**Calculated maximum shift of a host atom, outward shift of the neighbours and defect formation energy for fluorine vacancies in crystals that contain fluorine**

Below, maximum shift of a host atom, outward shift of the neighbours and defect formation energy for 8 fluorine vacancies in crystals that contain fluorine. All of it was calculated in SevenNet at the SevenNet-0 level.

<table>
<tr><th>crystal</th><th>crystal structure</th><th>defect</th><th>max. shift of a host atom (Å)</th><th>mean outward shift of neighbours (Å)</th><th>defect formation energy (eV)</th></tr>
<tr><td>LiF</td><td>I4/mmm</td><td>F vacancy, −1.6% biaxial strain in the (001) plane, cell of 31 atoms</td><td>0.19</td><td>0.13</td><td>5.821</td></tr>
<tr><td>BaCuF4</td><td>Cmc2_1</td><td>F vacancy (site 1 of 4), cell of 23 atoms</td><td>0.46</td><td>-0.10</td><td>2.633</td></tr>
<tr><td>PbF2</td><td>Pnma</td><td>F vacancy (4-fold site), cell of 23 atoms</td><td>0.21</td><td>0.10</td><td>0.454</td></tr>
<tr><td>AgHF2</td><td>R-3m</td><td>F vacancy, cell of 31 atoms</td><td>0.50</td><td>-0.01</td><td>3.410</td></tr>
<tr><td>Ca3PbF8</td><td>Pm-3m</td><td>F vacancy, cell of 23 atoms</td><td>0.29</td><td>-0.06</td><td>5.151</td></tr>
<tr><td>RbCdF3</td><td>cubic perovskite</td><td>F vacancy, cell of 39 atoms</td><td>0.21</td><td>0.05</td><td>3.246</td></tr>
<tr><td>Y3SiF5</td><td>P-62m</td><td>F vacancy (2-fold site), cell of 26 atoms</td><td>0.20</td><td>0.12</td><td>5.272</td></tr>
<tr><td>Lu2YF9</td><td>P-3m1</td><td>F vacancy (site 1 of 5), cell of 35 atoms</td><td>0.41</td><td>-0.11</td><td>5.734</td></tr>
</table>

On the whole, the crystals with a larger maximum shift of a host atom are the ones with a smaller outward shift of the neighbours. Compare the F vacancy in AgHF2 and the F vacancy in Lu2YF9. The maximum shift of a host atom of the F vacancy in AgHF2 is larger (0.50 Å against 0.41 Å), but its outward shift of the neighbours is larger (-0.01 Å against -0.11 Å). The largest outward shift of the neighbours belongs to the F vacancy in LiF, at 0.13 Å, and the smallest outward shift of the neighbours to the F vacancy in Lu2YF9, at -0.11 Å. Each defect is neutral, and the energies count atoms as exchanged with the pure elements.